# Crystals that contain lead: formation energy, band gap and effective hole mass

The table below lists 13 crystals that contain lead with their formation energy, band gap and effective hole mass. All values were calculated with PBE in Quantum ESPRESSO.

| crystal | structure | formation energy (eV/atom) | band gap (eV) | hole mass (mₑ) |
|---|---|---|---|---|
| Cd2Pb2Te2SeS | Pm | -0.39 | 0.3 | 0.17 |
| ZrTi2Pb3O9 | Cmm2 | -2.38 | 2.2 | 0.59 |
| Nb2PbO6 | R3 | -2.39 | 2.8 | 2.22 |
| MgMoPb2O6 | Fm-3m | -1.80 | 1.7 | 0.48 |
| Sc2SnPbO6 | R3 | -2.41 | 2.3 | 2.93 |
| Li4PbSe2I2 | P4/mmm | -1.03 | 0.9 | 0.95 |
| Ta2PbAs2O9 | I4/mmm | -1.83 | 1.9 | 1.69 |
| Pb7SeS6 | R3m | -0.40 | 1.0 | 0.76 |
| Cd3Sn2PbS6 | Pm | -0.48 | 0.5 | 0.56 |
| Tl2SnPbI6 | P4/m | -0.69 | 1.1 | 0.18 |
| Sn3Pb4Te7 | C2/m | -0.36 | 0.4 | 0.09 |
| BaPb3S2O10 | Cm | -1.65 | 3.5 | 2.58 |
| Mg3SnPb2Se6 | C2/m | -0.84 | 0.7 | 0.25 |

If you compare pairs of crystals, the one with the higher formation energy mostly has the smaller band gap. The tendency does not hold for BaPb3S2O10 and ZrTi2Pb3O9. The formation energy of BaPb3S2O10 is -1.65 eV/atom and that of ZrTi2Pb3O9 is -2.38 eV/atom, but the band gap of BaPb3S2O10 (3.5 eV) is larger than that of ZrTi2Pb3O9 (2.2 eV). Likewise, Pb7SeS6 and Mg3SnPb2Se6 do not follow the pattern. Although the formation energy of Pb7SeS6 (-0.40 eV/atom) is higher than that of Mg3SnPb2Se6 (-0.84 eV/atom), the band gap of Pb7SeS6 (1.0 eV) is larger than that of Mg3SnPb2Se6 (0.7 eV). The highest formation energy in the table belongs to Sn3Pb4Te7 (-0.36 eV/atom). The lowest formation energy belongs to Sc2SnPbO6 (-2.41 eV/atom).